Calculated mean nearest-neighbour distance, elastic constant C12 and formation energy of crystals of space group R3m

The table below gives the mean nearest-neighbour distance, elastic constant C12 and formation energy of 10 crystals of space group R3m. All values were calculated with PET-OMat-S+D3(BJ) in UPET.

```json
[
  {"crystal": "BiPTe2Se", "mean nearest-neighbour distance (Å)": 2.86, "C12 (GPa)": 26, "formation energy (eV/atom)": -0.056},
  {"crystal": "AlIn4Sb3As2", "mean nearest-neighbour distance (Å)": 2.68, "C12 (GPa)": 34, "formation energy (eV/atom)": -0.072},
  {"crystal": "In7Sb3As4", "mean nearest-neighbour distance (Å)": 2.69, "C12 (GPa)": 34, "formation energy (eV/atom)": -0.088},
  {"crystal": "Ga4In3As7", "mean nearest-neighbour distance (Å)": 2.50, "C12 (GPa)": 40, "formation energy (eV/atom)": -0.209},
  {"crystal": "Bi2TeSeS", "mean nearest-neighbour distance (Å)": 2.94, "C12 (GPa)": 23, "formation energy (eV/atom)": -0.382},
  {"crystal": "Hf2AgIrSn2", "mean nearest-neighbour distance (Å)": 2.70, "C12 (GPa)": 89, "formation energy (eV/atom)": -0.465},
  {"crystal": "Mo2TeSeS2", "mean nearest-neighbour distance (Å)": 2.48, "C12 (GPa)": 56, "formation energy (eV/atom)": -0.713},
  {"crystal": "MoSeS", "mean nearest-neighbour distance (Å)": 2.44, "C12 (GPa)": 50, "formation energy (eV/atom)": -0.845},
  {"crystal": "Y2Sc2InN5", "mean nearest-neighbour distance (Å)": 2.32, "C12 (GPa)": 106, "formation energy (eV/atom)": -1.564},
  {"crystal": "LaNbN2Cl2", "mean nearest-neighbour distance (Å)": 2.33, "C12 (GPa)": 76, "formation energy (eV/atom)": -1.605}
]
```

The elastic constant C12 ranges from 23 GPa for Bi2TeSeS to 106 GPa for Y2Sc2InN5. Crystals with a higher formation energy mostly have a lower elastic constant C12.

The tendency does not hold for AlIn4Sb3As2 and Bi2TeSeS. With -0.072 eV/atom against -0.382 eV/atom, AlIn4Sb3As2 has the higher formation energy, but with 34 GPa against 23 GPa, its elastic constant C12 is higher. The mean elastic constant C12 is 35 GPa for the 3 crystals that contain tellurium and 61 GPa for all others.